For 13 point defects in crystals that contain tellurium, the outward shift of the neighbours and maximum gap near the Fermi level were calculated with r2SCAN+D3(BJ) in the unnamed plane-wave code. The results follow.

| crystal | crystal structure | defect | mean outward shift of neighbours (Å) | max. gap near the Fermi level (eV) |
|---|---|---|---|---|
| Ga3InTe2Se2 | P3m1 | In-on-Ga antisite (next to 1 Ga and 3 Te), cell of 32 atoms | 0.13 | 0.54 |
| Bi3Sb3Te5Se4 | Cm | Te-on-Se antisite (next to 1 Bi and 2 Sb), cell of 30 atoms | 0.03 | 0.45 |
| Bi3SbTe6 | R3m | Bi vacancy (site 1 of 3), cell of 29 atoms | 0.01 | 0.37 |
| Bi4Te3Se3 | R3m | Te-on-Bi antisite (site 3 of 4), cell of 30 atoms | -0.01 | 0.44 |
| BiSb3Te5Se | R3m | Sb vacancy (site 3 of 3), cell of 29 atoms | -0.01 | 0.67 |
| TeSe | P2 | Se-on-Te antisite (next to 1 Se and 1 Te), cell of 24 atoms | -0.08 | 0.32 |
| BiSb5Te9 | Cm | Sb-on-Te antisite (site 9 of 9), cell of 30 atoms | -0.08 | 0.36 |
| Al4TeSeS2 | P3m1 | S-on-Te antisite, cell of 72 atoms | -0.10 | 1.11 |
| Bi2Sb2Te3Se3 | R3m | Se vacancy (site 2 of 3), cell of 29 atoms | -0.11 | 0.38 |
| Bi2Sb4Te9 | Cm | Te vacancy (site 6 of 9), cell of 29 atoms | -0.14 | 0.34 |
| ZnHg2Te3 | C2 | Hg vacancy, −2% biaxial strain in the (100) plane, cell of 23 atoms | -0.19 | 0.60 |
| BiSb3Te6 | Cm | Te vacancy (site 5 of 6), cell of 29 atoms | -0.20 | 0.49 |
| ThTe2I2 | C2/m | Te vacancy (site 2 of 2), cell of 29 atoms | -1.30 | 1.19 |

Sorting by maximum gap near the Fermi level gives no consistent order in outward shift of the neighbours.